**Results for crystals of space group R-3: band gap and density**

The following table holds calculated band gap and density for 8 crystals of space group R-3. The calculations used PBE and were run in the unnamed code.

```
crystal    band gap (eV)  density (g/cm³)
C                    3.4              3.5
CaPtCl6              1.7              3.6
GaIn15O24            1.0              6.7
Te                   0.6              5.7
Si                   0.0              2.6
AlP3                 0.0              2.8
In6O                 0.0              6.9
Bi6O                 0.0             10.9
```

In this table, the band gap and the density are not related in any clear way.

Measured volumes are generally a little smaller than those from PBE, so densities from PBE are slightly too low.